I ran r2SCAN calculations in the unnamed code on 16 aluminium-doped crystals, and the table below collects their change in volume per atom, distance to the site's neighbours and maximum gap near the Fermi level.

```
crystal      crystal structure                      defect  change in volume (%)  mean distance to neighbours (Å)  max. gap near the Fermi level (eV)
Si3GeO8                   P2/m  Al-doped, cell of 48 atoms                 0.910                             1.87                                 4.9
SiGeO4                    Cmmm  Al-doped, cell of 48 atoms                 0.941                             1.88                                 4.1
Mg3ZnO4                   P2/m  Al-doped, cell of 32 atoms                 1.016                             1.96                                 3.4
BaZr2SnO6                 Pmm2  Al-doped, cell of 40 atoms                 0.464                             1.83                                 3.0
Si3Ge3N8                  Imm2  Al-doped, cell of 28 atoms                 0.236                             1.87                                 2.7
MgZn2S3                    R3m  Al-doped, cell of 48 atoms                 0.569                             2.30                                 2.7
LiGe2N3                 Cmc2_1  Al-doped, cell of 36 atoms                 0.455                             1.86                                 2.5
ZnSb2O4               P4_2/mbc  Al-doped, cell of 28 atoms                -4.852                             1.92                                 2.3
MgInAg2F7                 Imma  Al-doped, cell of 44 atoms                -2.829                             1.82                                 1.9
ZrSiC2                     R3m  Al-doped, cell of 28 atoms                 1.032                             2.12                                 1.4
Pb3O4                     Pbam  Al-doped, cell of 28 atoms                -4.695                             1.99                                 1.1
BeSnAs2                  I-42d  Al-doped, cell of 32 atoms                -1.549                             2.47                                 1.0
Ba2ZnAsN                P2_1/m  Al-doped, cell of 40 atoms                 0.244                             1.80                                 0.8
Cd3Cu2Sn3O8                 C2  Al-doped, cell of 32 atoms                 0.584                             1.80                                 0.8
Mg2Si             antifluorite  Al-doped, cell of 48 atoms                -0.727                             2.64                                 0.4
ZnCd3Te2Se2               P3m1  Al-doped, cell of 32 atoms                 1.260                             2.52                                 0.4
```

Of all entries, Al-doped ZnCd3Te2Se2 shows the largest change in volume per atom, 1.260 %. At the other end is Al-doped ZnSb2O4, with -4.852 %. Across this table, knowing the maximum gap near the Fermi level says little about the change in volume per atom.